Calculated minimum direct gap, mean nearest-neighbour distance, ionisation energy and energy above the bulk of sheets that contain chlorine

This table contains minimum direct gap, mean nearest-neighbour distance, ionisation energy and energy above the bulk of 6 sheets that contain chlorine. The values come from PBE+D3(BJ) calculations run in VASP.

```
crystal           form  minimum direct gap (eV)  mean nearest-neighbour distance (Å)  ionisation energy (eV)  energy above the bulk (J/m²)
CdCl2         5 layers                      3.6                               2.6556                   7.926                           0.2
MgCd2Cl6      3 layers                      3.9                               2.5492                   7.927                           0.2
ScCl3         2 layers                      3.8                               2.4927                   8.124                           0.2
Re3Se4Cl  single layer                      1.3                               2.4822                   6.300                           0.4
AlCl3         3 layers                      5.3                               2.3299                   7.784                           0.2
BeCl2         2 layers                      6.3                               2.2497                   7.572                           0.2
```

Of all entries, ScCl3 shows the highest ionisation energy (8.124 eV) and Re3Se4Cl the lowest (6.300 eV). Crystals with a higher ionisation energy tend to have a lower energy above the bulk.